The table below lists the density, mean nearest-neighbour distance and minimum direct gap of 9 crystals of two elements, which I calculated with r2SCAN+rVV10 in the unnamed code.

| crystal | structure | density (g/cm³) | mean nearest-neighbour distance (Å) | minimum direct gap (eV) |
|---|---|---|---|---|
| Al2O3 | R-3c | 4.0 | 1.85 | 7.15 |
| Sc2O3 | R-3c | 3.9 | 2.06 | 4.87 |
| GeO2 | C222_1 | 3.7 | 1.73 | 4.22 |
| GaN | P-6m2 | 5.3 | 1.85 | 2.06 |
| GaSe | P-6m2 | 5.0 | 2.44 | 1.42 |
| ZnTe | P6_422 | 6.3 | 2.68 | 1.06 |
| InF | rock salt | 5.5 | 2.72 | 0.97 |
| PbSe | P4/nmm | 8.4 | 2.97 | 0.90 |
| InTe | P-6m2 | 5.6 | 2.81 | 0.75 |

The mean nearest-neighbour distance and the minimum direct gap tended to move in opposite directions: where the mean nearest-neighbour distance was larger, the minimum direct gap was mostly smaller. Al2O3 and GeO2 did not fit this. The mean nearest-neighbour distance of Al2O3 was larger (1.85 Å against 1.73 Å), but its minimum direct gap was larger, 7.15 eV against 4.22 eV.